# Data set: maximum shift of a host atom and outward shift of the neighbours of point defects in crystals that contain phosphorus

This data set contains 18 point defects in crystals that contain phosphorus. For each, UPET with PET-OMat-S provides the calculated maximum shift of a host atom and outward shift of the neighbours.

| crystal | crystal structure | defect | max. shift of a host atom (Å) | mean outward shift of neighbours (Å) |
|---|---|---|---|---|
| GaAlP2 | P-4m2 | P vacancy, cell of 31 atoms | 0.1 | −0.13 |
| Ga2AsP | P-4m2 | Ga-on-P antisite, cell of 32 atoms | 0.1 | 0.07 |
| Ga5As4P | Cm | P-on-As antisite (site 2 of 4), cell of 30 atoms | 0.1 | −0.07 |
| Al5BP2N4 | P3m1 | Al vacancy (site 3 of 5), cell of 35 atoms | 2.1 | −0.17 |
| Ga2PN | P3m1 | P vacancy (site 1 of 2), cell of 31 atoms | 0.4 | −0.11 |
| Al2SbP | R3m | P-on-Al antisite (next to 1 P and 3 Sb), cell of 28 atoms | 0.1 | 0.02 |
| InBSbP | R3m | P vacancy, cell of 27 atoms | 0.4 | 0.37 |
| MgCd2AsP | P3m1 | Mg vacancy, cell of 29 atoms | 0.2 | 0.10 |
| TaWMo2P4 | Amm2 | Mo vacancy (site 1 of 2), cell of 23 atoms | 0.1 | −0.06 |
| OsP2 | Pnnm | Os-on-P antisite, cell of 24 atoms | 0.2 | 0.07 |
| AlCuGe2P4 | I-4 | Cu-on-Ge antisite (site 1 of 2), cell of 32 atoms | 0.1 | −0.08 |
| Al5As3P2 | R3m | Al-on-P antisite (site 2 of 2), cell of 70 atoms | 0.2 | 0.18 |
| SiP2 | Pa-3 | Si-on-P antisite, cell of 24 atoms | 0.0 | 0.00 |
| BaCd2P2 | P-3m1 | Cd-on-P antisite, cell of 30 atoms | 0.2 | 0.16 |
| GaP | R-3m | Ga-on-P antisite, +0.75% biaxial strain in the (0001) plane, cell of 28 atoms | 0.1 | 0.09 |
| AlGa5P6 | Cm | P-on-Ga antisite (site 5 of 5), cell of 24 atoms | 0.1 | −0.01 |
| Al3GaAs2P2 | Pmm2 | As vacancy (next to 4 Al), cell of 31 atoms | 0.3 | −0.15 |
| Al3In5P8 | R3m | In vacancy (site 3 of 5), cell of 47 atoms | 0.4 | −0.30 |

We see no clear link between the outward shift of the neighbours and the maximum shift of a host atom across this table. The P vacancy in InBSbP has the largest outward shift of the neighbours in the table, at 0.37 Å, and the In vacancy in Al3In5P8 has the smallest, at −0.30 Å.